For 8 point defects in crystals that contain magnesium I computed the maximum gap near the Fermi level and outward shift of the neighbours using PBEsol as implemented in VASP 6.6.1. The values are collected below.

```
crystal      crystal structure                                             defect  max. gap near the Fermi level (eV)  mean outward shift of neighbours (Å)
Mg3CdF8                   P2/m          F vacancy (site 4 of 4), cell of 23 atoms                               3.675                                  0.21
Mg3ZnO4                   C2/m         Mg vacancy (site 1 of 2), cell of 31 atoms                               3.275                                  0.15
MgAlInO4                   R3m                In-on-Al antisite, cell of 28 atoms                               2.426                                  0.18
MgCdCl4                      –                Cd vacancy, sheet, cell of 23 atoms                               2.371                                 -0.18
Mg2ZnO3                   P2/m          O vacancy (site 4 of 4), cell of 47 atoms                               1.926                                 -0.03
Mg3Zn2CdSe6               P3m1  Mg-on-Zn antisite (site 2 of 2), cell of 36 atoms                               1.319                                  0.10
MgZn4CdO6                 P2/m  Mg-on-Zn antisite (site 2 of 2), cell of 24 atoms                               0.855                                 -0.02
CaMg2Bi2                 P-3m1                       Bi vacancy, cell of 29 atoms                               0.617                                 -0.12
```

In this set the maximum gap near the Fermi level is smallest for the Bi vacancy in CaMg2Bi2 (0.617 eV) and largest for the F vacancy in Mg3CdF8 (3.675 eV). I see the outward shift of the neighbours and the maximum gap near the Fermi level rising together in most cases: a crystal with a larger outward shift of the neighbours usually has a larger maximum gap near the Fermi level. The Mg-on-Zn antisite in MgZn4CdO6 does not fit this: its outward shift of the neighbours is larger than that of the Cd vacancy in MgCdCl4 (-0.02 Å against -0.18 Å), yet its maximum gap near the Fermi level is smaller (0.855 eV against 2.371 eV).